# Table of change in volume per atom and distance to the site's neighbours for silver-doped crystals that contain gold

We calculated the change in volume per atom and distance to the site's neighbours of 6 silver-doped crystals that contain gold with SevenNet-l3i5. The runs were done in SevenNet. The table shows the results.

| crystal | crystal structure | defect | change in volume (%) | mean distance to neighbours (Å) |
|---|---|---|---|---|
| Zr2Au | I4/mmm | Ag-doped, cell of 27 atoms | 0.09 | 3.12 |
| MnAu2 | I4/mmm | Ag-doped, cell of 27 atoms | 0.18 | 2.89 |
| AuSb2 | Pa-3 | Ag-doped, cell of 24 atoms | 0.18 | 2.85 |
| AuPt7 | Fm-3m | Ag-doped, cell of 32 atoms | 0.30 | 2.85 |
| Li3Au | Fm-3m | Ag-doped, cell of 32 atoms | 0.94 | 2.75 |
| LaYCuAuO4 | P-6m2 | Ag-doped, cell of 48 atoms | 0.66 | 2.04 |

The change in volume per atom is largest for Ag-doped Li3Au (0.94 %) and smallest for Ag-doped Zr2Au (0.09 %). The change in volume per atom and the distance to the site's neighbours tend to move in opposite directions. A larger change in volume per atom mostly goes with a smaller distance to the site's neighbours. The tendency does not hold for Ag-doped Li3Au and Ag-doped LaYCuAuO4. The change in volume per atom of Ag-doped Li3Au is larger (0.94 %, against 0.66 % for Ag-doped LaYCuAuO4). Its distance to the site's neighbours is larger (2.75 Å, against 2.04 Å).